For 12 sheets that contain antimony, the electron affinity and ionisation energy were calculated with r2SCAN+rVV10, using VASP. The values are collected below. Structural relaxation was done first, with PBE+D3(BJ), and the calculations here were run on the resulting structures.

| crystal | form | electron affinity (eV) | ionisation energy (eV) |
|---|---|---|---|
| BiSbI6 | 3 layers | 3.91 | 6.3 |
| SbAsI6 | single layer | 3.93 | 6.2 |
| Sb2S2IBr | 2 layers | 3.94 | 5.9 |
| MnBiSbTe4 | single layer | 3.96 | 4.7 |
| BiSb3Te6 | single layer | 4.18 | 5.2 |
| BiSbBr6 | 3 layers | 4.21 | 6.9 |
| Sb2Te3 | 3 layers | 4.25 | 4.6 |
| Bi5SbTe8Se | single layer | 4.36 | 5.4 |
| Sb2TeSeS | 2 layers | 4.54 | 5.0 |
| Sb2Te2Se | 2 layers | 4.65 | 5.2 |
| BiSb3Te2Se4 | 2 layers | 4.68 | 5.4 |
| SbBrO | 2 layers | 5.04 | 6.9 |

Knowing the ionisation energy of a crystal in this set says little about its electron affinity. The electron affinity ranges from 3.91 eV for BiSbI6 up to 5.04 eV for SbBrO. Split by whether they contain iodine, the crystals give mean electron affinities of 3.93 eV (the 3 that do) and 4.43 eV (the rest).